The density of states near the Fermi level and net spin moment per atom in this table came from PBE calculations run in Quantum ESPRESSO 7.5, one for each of the 7 films that contain palladium.

```
crystal        crystal structure                    film  DOS within 0.2 eV of the Fermi level (states/eV per atom)  net moment per atom (μB)
Ni3Pd(111)                     –  8 Å, Ni at the surface                                                       1.82                     0.629
NiPdPt2(110)                Pmmm                   8.9 Å                                                       1.69                     0.423
NiPd(11-20)              WC type                   8.1 Å                                                       1.67                     0.579
CoNi3Pd2(010)               Amm2                   7.5 Å                                                       1.48                     0.830
CoNiPd(100)                 I4mm                   3.9 Å                                                       1.35                     1.047
Fe3CoPd(0001)                  –  8 Å, Pd at the surface                                                       0.96                     2.086
FePd(11-20)                 R-3m                   8.1 Å                                                       0.87                     1.681
```

When we lined up net spin moment per atom against density of states near the Fermi level, the crystals with a larger net spin moment per atom mostly had a lower density of states near the Fermi level, though not in every case. Take Ni3Pd(111) and NiPdPt2(110). Ni3Pd(111) had a larger net spin moment per atom (0.629 μB vs. 0.423 μB) but a higher density of states near the Fermi level (1.82 states/eV per atom vs. 1.69 states/eV per atom), which went against the trend. Fe3CoPd(0001) stood out with the largest net spin moment per atom of the set, 2.086 μB, and NiPdPt2(110) with the smallest net spin moment per atom, 0.423 μB.